Results for crystals with the zinc-blende structure: band gaps

Calculations with HSEsol, run in VASP 6.6.1, provide the band gaps of the 8 crystals with the zinc-blende structure below. A separate method, r2SCAN, supplies the relaxed crystal structures used here. The formula gives the mean atomic mass directly. It is not an outcome of the calculations.

\begin{tabular}{lrr}
\hline
crystal & mean atomic mass (u) & band gap (eV) \\
\hline
GaBi & 139.4 & 0.000 \\
GaSb & 95.7 & 0.664 \\
CuI & 95.2 & 2.515 \\
NaSb & 72.4 & 0.000 \\
GaAs & 72.3 & 1.283 \\
ZnSe & 72.2 & 2.283 \\
GaP & 50.3 & 2.204 \\
AlN & 20.5 & 4.493 \\
\hline
\end{tabular}

The band gap and the mean atomic mass mostly run in opposite directions: a larger band gap usually comes with a lower mean atomic mass. Against the trend, the mean atomic mass of CuI is higher than that of GaAs, 95.2 u against 72.3 u, although its band gap is larger, 2.515 eV against 1.283 eV. Among the crystals that contain gallium, 4 in number, the band gap averages 1.038 eV. Among the rest it averages 2.323 eV. In the series GaP 2.204 eV, GaAs 1.283 eV, GaSb 0.664 eV, GaBi 0.000 eV, one element moves down its group of the periodic table, and the band gap falls at each step.